Electron affinity and band gap calculated for films with (10-10) faces

For 15 films with (10-10) faces we calculated the electron affinity and band gap with HSE06, using VASP 6.6.1. The results are collected in the table below. The crystal structures used in these calculations had previously been relaxed with PBEsol.

| crystal | crystal structure | film | electron affinity (eV) | band gap (eV) |
|---|---|---|---|---|
| GaInN2(10-10) | R-3m | 5.4 Å | 4.598 | 0.3 |
| HgS(10-10) | P6_3mc | 10.8 Å | 4.745 | 0.8 |
| Li3P(10-10) | P6_3/mmc | 10.9 Å | 3.226 | 0.9 |
| HgTe(10-10) | wurtzite | 12.0 Å | 4.258 | 1.0 |
| InN(10-10) | wurtzite | 9.2 Å | 4.655 | 1.0 |
| BP(10-10) | wurtzite | 11.0 Å | 4.164 | 1.3 |
| InSb(10-10) | wurtzite | 8.0 Å | 3.663 | 1.3 |
| Al4SbAs3(10-10) | – | 14 Å, Sb at the surface | 3.539 | 1.3 |
| AlAs(10-10) | wurtzite | 10.4 Å | 3.549 | 2.2 |
| SnC(10-10) | wurtzite | 12.3 Å, H-capped | 2.330 | 2.6 |
| ZnBe3Cd2Te3Se3(10-10) | P31m | 6.1 Å | 3.223 | 2.9 |
| AlN(10-10) | wurtzite | 10.8 Å | 2.641 | 3.9 |
| Al2S3(10-10) | R-3c | 3.5 Å | 2.951 | 4.1 |
| SiC(10-10) | P6_3mc | 5.3 Å, H-capped | 1.537 | 4.2 |
| MgO(10-10) | wurtzite | 8.6 Å | 2.226 | 4.3 |

Of the crystals considered, MgO(10-10) has the largest band gap, at 4.3 eV, whereas GaInN2(10-10), at 0.3 eV, has the smallest. Broadly speaking, the electron affinity and the band gap move in opposite directions: where the former is larger, the latter is usually smaller.

The comparison of BP(10-10) with Li3P(10-10) runs counter to this trend. Although BP(10-10) has the larger electron affinity of the two (4.164 eV against 3.226 eV), its band gap is larger (1.3 eV against 0.9 eV). Crystals that contain indium, of which there are 3, show a mean band gap of 0.9 eV, against 2.5 eV for the rest of the table.